**A table of density of states near the Fermi level, surface energy, work function and band gap for films with (10-10) faces**

This table covers 9 films with (10-10) faces. For each, it gives the density of states near the Fermi level, surface energy, work function and band gap, calculated with r2SCAN in GPAW.

```
crystal          crystal structure    film  DOS within 0.2 eV of the Fermi level (states/eV per atom)  surface energy (J/m²)  work function (eV)  band gap (eV)
NiAs(10-10)              NiAs type   6.2 Å                                                        0.8                    1.0                5.08           0.00
Y(10-10)                       hcp  12.5 Å                                                        1.7                    1.0                3.39           0.00
YMgTl(10-10)                 P-62m  12.9 Å                                                        0.6                    1.3                3.40           0.00
Pd6Si2Ge(10-10)              P-62m  22.7 Å                                                        0.2                    1.5                4.67           0.00
TiMoN2(10-10)                P-3m1   4.9 Å                                                        0.5                    1.9                4.32           0.00
YOs2(10-10)               P6_3/mmc   4.5 Å                                                        1.3                    2.2                3.08           0.00
NbN(10-10)               NiAs type   7.7 Å                                                        0.4                    2.4                3.61           0.00
NbMo2(10-10)                 P-3m1   7.7 Å                                                        0.8                    3.1                4.00           0.00
Ta2C(10-10)              CdI2 type   5.4 Å                                                        0.9                    3.7                3.67           0.00
```

NbN(10-10) and Ta2C(10-10) have nearly the same work function, 3.61 eV and 3.67 eV. Their surface energies differ clearly: 2.4 J/m² and 3.7 J/m². Work function and surface energy vary without a clear pattern across the table.